## Computed bulk modulus and Young's modulus of crystals that contain arsenic

We calculated the bulk modulus and Young's modulus of 8 crystals that contain arsenic with PBE, using CP2K 2026.2, and collected the results in the table below. The mean atomic mass is not a calculated result. It follows directly from the formula.

```json
[
  {"crystal": "CaZnAsI", "structure": "R3m", "bulk modulus (GPa)": 20.13, "Young's modulus (GPa)": 24.1, "mean atomic mass (u)": 76.82},
  {"crystal": "AlAsO4", "structure": "I-4", "bulk modulus (GPa)": 23.61, "Young's modulus (GPa)": 44.6, "mean atomic mass (u)": 27.65},
  {"crystal": "Bi4As", "structure": "I4/mmm", "bulk modulus (GPa)": 24.54, "Young's modulus (GPa)": 36.2, "mean atomic mass (u)": 182.17},
  {"crystal": "GaInAs2", "structure": "P-4m2", "bulk modulus (GPa)": 53.70, "Young's modulus (GPa)": 77.0, "mean atomic mass (u)": 83.60},
  {"crystal": "Ga3In2As2P3", "structure": "Cm", "bulk modulus (GPa)": 61.87, "Young's modulus (GPa)": 93.7, "mean atomic mass (u)": 68.16},
  {"crystal": "YAs", "structure": "rock salt", "bulk modulus (GPa)": 77.27, "Young's modulus (GPa)": 128.1, "mean atomic mass (u)": 81.91},
  {"crystal": "Al4AsP3", "structure": "R3m", "bulk modulus (GPa)": 78.02, "Young's modulus (GPa)": 115.8, "mean atomic mass (u)": 34.47},
  {"crystal": "BAs", "structure": "zinc blende", "bulk modulus (GPa)": 128.42, "Young's modulus (GPa)": 283.0, "mean atomic mass (u)": 42.87}
]
```

Broadly speaking, the crystals whose bulk modulus is higher are also the ones whose Young's modulus is higher. One exception is Bi4As compared with AlAsO4: Bi4As has the higher bulk modulus of the two (24.54 GPa against 23.61 GPa), yet its Young's modulus is lower (36.2 GPa against 44.6 GPa).